## Computed substitution energy and change in volume per atom across niobium-doped crystals

The table below lists the calculated substitution energy and change in volume per atom of 9 niobium-doped crystals. All values were obtained with PET-OMat-S in UPET.

| crystal | crystal structure | defect | substitution energy (eV) | change in volume (%) |
|---|---|---|---|---|
| Mo5Si3 | P6_3/mcm | Nb-doped, cell of 32 atoms | -0.65 | 0.584 |
| TiTaRe2 | Heusler | Nb-doped, cell of 32 atoms | 0.25 | 0.547 |
| W | bcc | Nb-doped, cell of 32 atoms | -0.29 | 0.344 |
| Hf2TaWC3 | R3m | Nb-doped, cell of 28 atoms | 0.32 | 0.145 |
| Zr2Rh3Mo | R-3m | Nb-doped, −1.5% biaxial strain in the (0001) plane, cell of 24 atoms | 0.86 | -0.188 |
| ZrN | rock salt | Nb-doped, cell of 32 atoms | 1.69 | -0.597 |
| Sr2ZrTiO6 | I4/m | Nb-doped, cell of 40 atoms | 2.18 | -0.644 |
| Zr3TiO8 | I-42m | Nb-doped, cell of 48 atoms | 3.04 | -0.912 |
| In | hcp | Nb-doped, cell of 36 atoms | 1.57 | -2.246 |

Of all entries, Nb-doped Mo5Si3 shows the lowest substitution energy, -0.65 eV, and Nb-doped Zr3TiO8 the highest, 3.04 eV. When the crystals are compared pairwise, the one with the higher substitution energy mostly has the smaller change in volume per atom. An exception is found in Nb-doped Sr2ZrTiO6 and Nb-doped In. The substitution energy is 2.18 eV for Nb-doped Sr2ZrTiO6 and 1.57 eV for Nb-doped In, so Nb-doped Sr2ZrTiO6 has the higher substitution energy, while its change in volume per atom, -0.644 %, is larger than that of Nb-doped In, -2.246 %.